**Computed minimum direct gap, formation energy and mean nearest-neighbour distance across crystals that contain zinc**

The table below lists the minimum direct gap, formation energy and mean nearest-neighbour distance of 14 crystals that contain zinc, all calculated with PBEsol in VASP 6.6.1.

```
crystal,minimum direct gap (eV),formation energy (eV/atom),mean nearest-neighbour distance (Å)
Zn3BeO4 (I-42m),1.550,-1.79,1.78
ScZn2PN4 (I-4),3.115,-0.83,1.81
Zn3AlGaO6 (R3m),1.281,-1.89,1.94
Zn3CdO4 (I-42m),0.199,-1.35,2.00
ZnSnBi2O6 (R3),3.228,-1.45,2.09
ZnCd3F8 (Cmmm),2.726,-2.17,2.12
BaZnSO (Cmcm),2.378,-1.88,2.27
Zn3HgS4 (P-4m2),1.097,-0.64,2.35
Zn6Te5S (P31m),1.061,-0.45,2.50
ZnCd2HgSe4 (Pm),0.147,-0.47,2.55
SrZn2AsP (P3m1),0.540,-0.67,2.59
Mg2Zn3Te5 (Imm2),1.543,-0.55,2.66
Li2Zn3Te4 (P-43m),1.374,-0.58,2.66
K4ZnP2 (R-3m),1.067,-0.38,2.81
```

At the upper end of the formation energy range is K4ZnP2, with -0.38 eV/atom. At the lower end is ZnCd3F8, with -2.17 eV/atom. On the whole, formation energy and mean nearest-neighbour distance rise together here: a higher formation energy usually comes with a larger mean nearest-neighbour distance. One exception is ScZn2PN4. Its formation energy is higher than that of ZnCd3F8 (-0.83 eV/atom against -2.17 eV/atom), yet its mean nearest-neighbour distance is smaller (1.81 Å against 2.12 Å).